LAMMPS was used to calculate elastic constants C13 at the EAM level for 12 crystals of space group P4/mmm, and the table reports the values obtained. Mean atomic masses are obtained from the formulas, not from the calculations.

| crystal | mean atomic mass (u) | C13 (GPa) |
|---|---|---|
| W3Mo | 161.87 | 193 |
| TiTaW2 | 149.12 | 168 |
| FeCo2Pt3 | 126.49 | 205 |
| AlAuPd6 | 107.81 | 150 |
| FePd3 | 93.78 | 166 |
| Co2NiPt | 92.91 | 179 |
| Ti2NiW | 84.57 | 140 |
| FeNiPd2 | 81.84 | 154 |
| TiTaCo6 | 72.80 | 157 |
| TiFe2Mo | 63.88 | 131 |
| Co2NiCu3 | 61.20 | 120 |
| AlFeCo2 | 50.17 | 116 |

Crystals with a higher elastic constant C13 mostly have a higher mean atomic mass as well. Co2NiPt and AlAuPd6 deviate from this tendency. Co2NiPt has the higher elastic constant C13 of the two (179 GPa against 150 GPa), yet its mean atomic mass is lower than that of AlAuPd6 (92.91 u against 107.81 u). The comparison of TiTaCo6 with Ti2NiW gives a further deviation. Although the elastic constant C13 of TiTaCo6 is higher (157 GPa against 140 GPa), the mean atomic mass of TiTaCo6 is lower (72.80 u against 84.57 u). Elastic constant C13 ranges from 116 GPa for AlFeCo2 to 205 GPa for FeCo2Pt3.